Shown below are 11 crystals of space group C2/m with their bulk modulus, Poisson's ratio and Debye temperature. All values were calculated with PET-OMAD-S using UPET 0.3.1.

```
crystal,bulk modulus (GPa),Poisson's ratio,elastic Debye temperature (K)
Hf2Ta3,130,0.4003,167.8
ZrHfAu4,158,0.3870,198.1
KHgS,29,0.3456,150.4
Zr2Nb4C3,160,0.3408,378.8
MgZn3W4N8,267,0.3235,478.5
Li3In2CoO6,107,0.2939,466.2
Li4AlAgSn2,35,0.2848,248.1
K4Ag2AsP,22,0.2562,206.7
HfTiMo2C4,273,0.2362,656.9
ZrTiC2,227,0.2244,743.5
YSc2N3,188,0.1984,759.2
```

There is a tendency for the Debye temperature to be lower where the Poisson's ratio is higher. One counterexample is MgZn3W4N8, whose Poisson's ratio of 0.3235 is higher than that of K4Ag2AsP (0.2562), although its Debye temperature, 478.5 K, is higher than the 206.7 K of K4Ag2AsP. The Debye temperature ranges from 150.4 K for KHgS to 759.2 K for YSc2N3. Grouping the table shows a mean Debye temperature of 593.1 K among the 3 crystals that contain carbon and of 334.4 K among the remainder.